## Volume per atom, formation energy and band gap on the k-point mesh across crystals that contain cobalt

For 11 crystals that contain cobalt, we calculated the volume per atom, formation energy and band gap on the k-point mesh with PBE+U, using VASP 6.6.1, and collect the results here. Gaps under 0.1 eV are given as zero. The mean atomic mass column is taken from the formulas rather than computed.

| crystal | volume per atom (Å³) | formation energy (eV/atom) | gap on the k-point mesh (eV) | mean atomic mass (u) |
|---|---|---|---|---|
| AlTl2CoF7 (Imma) | 15.3 | −2.80 | 3.2 | 57 |
| Cs2HfCo3F12 (R-3m) | 17.7 | −3.05 | 3.2 | 47 |
| Rb2NaCo3F12 (C2/m) | 15.8 | −2.57 | 1.9 | 33 |
| CoHgAs2O7 (C2/c) | 15.7 | −1.43 | 1.5 | 47 |
| CsCoTe2O8 (C2/m) | 21.0 | −1.36 | 1.4 | 48 |
| Cr2TlCoO6 (C2/m) | 12.3 | −1.73 | 1.2 | 46 |
| HfCo2O5 (Cmcm) | 12.2 | −2.19 | 1.2 | 47 |
| Fe2Co3O6 (Pnnm) | 11.8 | −1.26 | 1.1 | 35 |
| SrNdCoO4 (Cmcm) | 13.2 | −2.72 | 0.9 | 51 |
| GdCo6Ge6 (Cmcm) | 13.7 | −0.32 | 0.0 | 73 |
| Gd4Co4Ge7 (I4/mmm) | 17.4 | −0.53 | 0.0 | 92 |

Mean band gap on the k-point mesh: 2.8 eV for the 3 crystals that contain fluorine, 0.9 eV for the others. As the band gap on the k-point mesh rises, the formation energy mostly drops, though not in every case. Compare CoHgAs2O7 and SrNdCoO4: CoHgAs2O7 has the larger band gap on the k-point mesh, 1.5 eV against 0.9 eV, yet its formation energy of −1.43 eV/atom is higher than the −2.72 eV/atom found for SrNdCoO4.